We start from a table of 9 crystals of space group P-3m1. The columns give the c-axis lattice thermal conductivity at 300 K and volume per atom, which were obtained from PET-OMat-S calculations run in UPET. The mean atomic mass needs no calculation of the electronic structure. The formula is enough to give it.

| crystal | c-axis lattice thermal conductivity at 300 K (W/(m K)) | mean atomic mass (u) | volume per atom (Å³) |
|---|---|---|---|
| Sc2AlN3 | 17 | 26.49 | 10.5 |
| CaBe2P2 | 16 | 24.01 | 16.1 |
| Rb2PdC2 | 11 | 60.28 | 27.4 |
| BaMg2As2 | 4 | 67.16 | 27.6 |
| La2S3 | 2 | 74.80 | 26.9 |
| SrCd2As2 | 2 | 92.46 | 26.5 |
| LiIrS2 | 2 | 65.82 | 16.1 |
| NaLi2LaBi2 | 2 | 98.96 | 26.3 |
| La2Se3 | 1 | 102.95 | 30.5 |

The c-axis lattice thermal conductivity at 300 K ranges from 1 W/(m K) for La2Se3 up to 17 W/(m K) for Sc2AlN3. Here the two properties run against each other: where the mean atomic mass is higher, the c-axis lattice thermal conductivity at 300 K is usually lower. Compare Sc2AlN3 and CaBe2P2. Sc2AlN3 has the higher mean atomic mass, 26.49 u against 24.01 u. But its c-axis lattice thermal conductivity at 300 K, 17 W/(m K), is higher than the 16 W/(m K) of CaBe2P2.